## Calculated mean nearest-neighbour distance and density across crystals of space group P-4m2

For 14 crystals of space group P-4m2, we calculate the mean nearest-neighbour distance and density with BEEF-vdW, running the calculations in VASP, and collect the results in the table below. We take the mean atomic mass straight from each formula rather than from the calculations.

| crystal | mean nearest-neighbour distance (Å) | mean atomic mass (u) | density (g/cm³) |
|---|---|---|---|
| ZnGaN2 | 1.98 | 40.8 | 5.548 |
| ZrSnO4 | 2.06 | 45.7 | 6.336 |
| AlGaIn2P4 | 2.45 | 56.3 | 3.953 |
| CuInS2 | 2.40 | 60.6 | 4.512 |
| GaInP2 | 2.46 | 61.6 | 4.310 |
| AlGaIn2As4 | 2.56 | 78.3 | 4.821 |
| TlCuS2 | 2.42 | 83.0 | 5.821 |
| GaInAs2 | 2.57 | 83.6 | 5.120 |
| InCuSe2 | 2.52 | 84.1 | 5.347 |
| Ti2PdPtGe2 | 2.59 | 90.4 | 8.355 |
| AlGaIn2Sb4 | 2.77 | 101.7 | 4.980 |
| TaPt2Mo5 | 2.58 | 131.4 | 13.520 |
| Ta5Pt2W | 2.65 | 184.8 | 17.726 |
| TaPt2W5 | 2.60 | 186.3 | 18.972 |

Crystals with a higher mean atomic mass mostly have a larger mean nearest-neighbour distance as well. The trend does not hold for TlCuS2 and GaInP2. The mean atomic mass of TlCuS2 (83.0 u) exceeds that of GaInP2 (61.6 u), while the mean nearest-neighbour distance of TlCuS2 (2.42 Å) is smaller than the 2.46 Å of GaInP2. Compare TaPt2W5 with AlGaIn2Sb4 and the rule fails again. The mean atomic mass is higher for TaPt2W5, 186.3 u rather than 101.7 u. The mean nearest-neighbour distance, however, is smaller for TaPt2W5: 2.60 Å, where AlGaIn2Sb4 has 2.77 Å. These calculations do not show whether all of these crystals can actually be made, and some of them exist only on paper.